Calculation record: mean nearest-neighbour distance, electron affinity, band gap and surface energy of films with (11-20) faces

This table contains 10 films with (11-20) faces. For each, the mean nearest-neighbour distance, electron affinity, band gap and surface energy were calculated with PBE+D4 in CP2K.

| crystal | crystal structure | film | mean nearest-neighbour distance (Å) | electron affinity (eV) | band gap (eV) | surface energy (J/m²) |
|---|---|---|---|---|---|---|
| CaCdF4(11-20) | R-3m | 3.8 Å | 2.26 | 3.33 | 4.16 | 0.6 |
| KBrO3(11-20) | R3m | 11.8 Å | 1.92 | 2.73 | 3.71 | 0.2 |
| Li4SeS(11-20) | R-3m | 6.2 Å | 2.43 | 2.39 | 2.91 | 0.6 |
| ZnCdTe2(11-20) | P3m1 | 6.8 Å | 2.67 | 3.37 | 2.04 | 0.3 |
| AlGaInAs3(11-20) | P3m1 | 4.1 Å | 2.46 | 3.65 | 1.66 | 0.7 |
| CdSe(11-20) | wurtzite | 10.8 Å | 2.63 | 4.37 | 1.44 | 0.4 |
| GaInSbN(11-20) | P3m1 | 3.9 Å | 2.11 | 3.56 | 1.35 | 0.4 |
| Cd2HgSeS2(11-20) | P3m1 | 8.4 Å | 2.53 | 4.43 | 1.27 | 0.4 |
| B2SbAs(11-20) | R3m | 3.5 Å | 2.05 | 3.94 | 1.02 | 1.2 |
| BP(11-20) | wurtzite | 11.2 Å | 1.91 | 4.58 | 0.95 | 2.1 |

The electron affinity and the band gap tend to move in opposite directions: where the electron affinity is larger, the band gap is mostly smaller. The tendency does not hold for CaCdF4(11-20) compared with Li4SeS(11-20). Although the electron affinity of CaCdF4(11-20) is larger, at 3.33 eV against 2.39 eV, its band gap of 4.16 eV is larger than the 2.91 eV of Li4SeS(11-20).